We calculated density of states near the Fermi level and work function for 7 films that contain tungsten with BLYP in SIESTA, and the results are collected in the table below. The crystal structures had been relaxed beforehand with PBE.

```json
[
  {"crystal": "IrWO4(100)", "crystal structure": "Cmmm", "film": "13.2 Å", "DOS within 0.2 eV of the Fermi level (states/eV per atom)": 0.47, "work function (eV)": 5.38},
  {"crystal": "Al4W(110)", "crystal structure": "I4/m", "film": "13.9 Å", "DOS within 0.2 eV of the Fermi level (states/eV per atom)": 0.57, "work function (eV)": 3.41},
  {"crystal": "NbWCN(11-20)", "crystal structure": "P3m1", "film": "8.8 Å", "DOS within 0.2 eV of the Fermi level (states/eV per atom)": 0.52, "work function (eV)": 3.68},
  {"crystal": "WMoSi2Ge2(100)", "crystal structure": "C2/m", "film": "4.0 Å", "DOS within 0.2 eV of the Fermi level (states/eV per atom)": 1.06, "work function (eV)": 4.07},
  {"crystal": "NbW(010)", "crystal structure": "Cmmm", "film": "4.6 Å", "DOS within 0.2 eV of the Fermi level (states/eV per atom)": 1.23, "work function (eV)": 3.72},
  {"crystal": "WMo4(100)", "crystal structure": "C2/m", "film": "19.4 Å", "DOS within 0.2 eV of the Fermi level (states/eV per atom)": 0.72, "work function (eV)": 3.47},
  {"crystal": "Zr3Ru2WSi3(010)", "crystal structure": "Amm2", "film": "5.9 Å", "DOS within 0.2 eV of the Fermi level (states/eV per atom)": 0.94, "work function (eV)": 3.22}
]
```

We could not find any clear link between density of states near the Fermi level and work function in these results. For work function, the range runs from 3.22 eV for Zr3Ru2WSi3(010) up to 5.38 eV for IrWO4(100).